Crystals that contain bismuth and their band gaps

The table that follows gathers 10 crystals that contain bismuth together with their band gaps. The values are not measured but calculated, with r2SCAN+D3(BJ) as implemented in the unnamed plane-wave code. Before these calculations, I relaxed the structures with a different method, PBE+D3(BJ). The mean atomic mass is derived from the formula of each crystal and not from the calculations.

| crystal | structure | band gap (eV) | mean atomic mass (u) |
|---|---|---|---|
| AuBiF4 | Cmmm | 0.834 | 80 |
| BiSbS3 | C2/m | 0.439 | 85 |
| BiSbS3 | Cm | 0.868 | 85 |
| AuBiCl4 | Cmmm | 1.164 | 91 |
| AuBiBr4 | Cmmm | 0.775 | 121 |
| BiSb3Te5S | Cm | 0.296 | 124 |
| In2BiSb | P4mm | 0.000 | 140 |
| InBiTe3 | C2/m | 0.000 | 141 |
| BiSbTe3 | C2/m | 0.208 | 143 |
| ScBi3Te2Se | R3m | 0.000 | 144 |

Along AuBiF4 0.834 eV, AuBiCl4 1.164 eV, AuBiBr4 0.775 eV, with one element replaced by the next one down its group each time, the band gap does not move in one direction only. A larger band gap goes, in most cases, with a lower mean atomic mass.

I note an exception in AuBiCl4 and AuBiF4. Although AuBiCl4 has a larger band gap (1.164 eV) than AuBiF4 (0.834 eV), its mean atomic mass of 91 u is higher than the 80 u found for AuBiF4. A further exception concerns BiSbTe3 and In2BiSb: BiSbTe3 has the larger band gap (0.208 eV against 0.000 eV), yet its mean atomic mass of 143 u is higher than the 140 u of In2BiSb. If I take only the 3 crystals that contain gold, the mean band gap comes to 0.924 eV. The remaining crystals give a mean of 0.259 eV.